Data brief: density of states near the Fermi level and change in volume per atom of point defects in crystals that contain zirconium

This brief records the density of states near the Fermi level and change in volume per atom calculated for 7 point defects in crystals that contain zirconium. All values came from PBEsol calculations run in Quantum ESPRESSO 7.5.

| crystal | crystal structure | defect | DOS within 0.4 eV of the Fermi level (states/eV per atom) | change in volume (%) |
|---|---|---|---|---|
| Zr4Ge3Sn | P3m1 | 16.7% Sb, +2.4% biaxial strain in the (0001) plane | 0.8 | 2.007 |
| ZrNb5CN5 | P3m1 | 20% O | 0.3 | 0.507 |
| Zr2AlN | P6_3/mmc | 6.25% Hf | 0.4 | −0.363 |
| Zr4AlPb | P-6m2 | Hf-doped, cell of 36 atoms | 0.8 | −0.121 |
| ZrAl3 | I4/mmm | Hf-doped, cell of 32 atoms | 0.3 | −0.204 |
| ZrMo2 | cubic Laves | 25% Nb | 0.8 | 2.328 |
| Zr2HfCN2 | P-3m1 | P-doped, cell of 24 atoms | 0.3 | 3.393 |

The change in volume per atom was largest for P-doped Zr2HfCN2, with 3.393 %, and smallest for Zr2AlN with 6.25% Hf, with −0.363 %. No clear relation between the density of states near the Fermi level and the change in volume per atom appeared in this table. The mean change in volume per atom was −0.229 % for the 3 crystals that contain aluminium and 2.059 % for all other entries.